### Band gap on the k-point mesh and net spin moment per atom across a set of crystals that contain lanthanum

The table below lists the band gap on the k-point mesh and net spin moment per atom of 11 crystals that contain lanthanum, which I calculated with r2SCAN in VASP 6.6.1. The geometries came from an earlier relaxation with PBE+U. Zero stands for any gap under 0.1 eV. The mean atomic mass was not a result of the calculations but followed from the formula.

| crystal | structure | gap on the k-point mesh (eV) | net moment per atom (μB) | mean atomic mass (u) |
|---|---|---|---|---|
| Ba3LaNiO6 | R-3c | 0.0 | 0.09 | 64 |
| La2V3Tl2O10 | I4/mmm | 0.0 | 0.18 | 59 |
| La4ZnCoO8 | Cmmm | 0.9 | 0.00 | 58 |
| La4FeCuO8 | Cmmm | 0.0 | 0.25 | 57 |
| La3CrReO9 | P-1 | 0.5 | 0.00 | 57 |
| Ba4La2Co6O13 | Fmmm | 1.0 | 0.00 | 56 |
| NaLa4FeO8 | Cmmm | 0.9 | 0.00 | 54 |
| Ba2La2Mn4O11 | Cmmm | 0.0 | 0.84 | 50 |
| La3Cr5PbO14 | P321 | 0.2 | 0.65 | 48 |
| La2VMnO6 | P2_1/c | 0.5 | 0.60 | 48 |
| LaNbMn2O6 | Pc | 1.6 | 0.00 | 44 |

- There was a general tendency for a larger band gap on the k-point mesh to go with a smaller net spin moment per atom.
- One exception was La2VMnO6: its band gap on the k-point mesh was larger than that of Ba3LaNiO6 (0.5 eV against 0.0 eV), yet its net spin moment per atom was larger (0.60 μB against 0.09 μB).
- I found a further exception in La3Cr5PbO14 compared with La2V3Tl2O10. The band gap on the k-point mesh of La3Cr5PbO14 was larger (0.2 eV vs. 0.0 eV), but the net spin moment per atom of La3Cr5PbO14 was larger (0.65 μB vs. 0.18 μB).
- For the 3 crystals that contain manganese, the net spin moment per atom averaged 0.48 μB, compared with 0.15 μB for the remaining ones.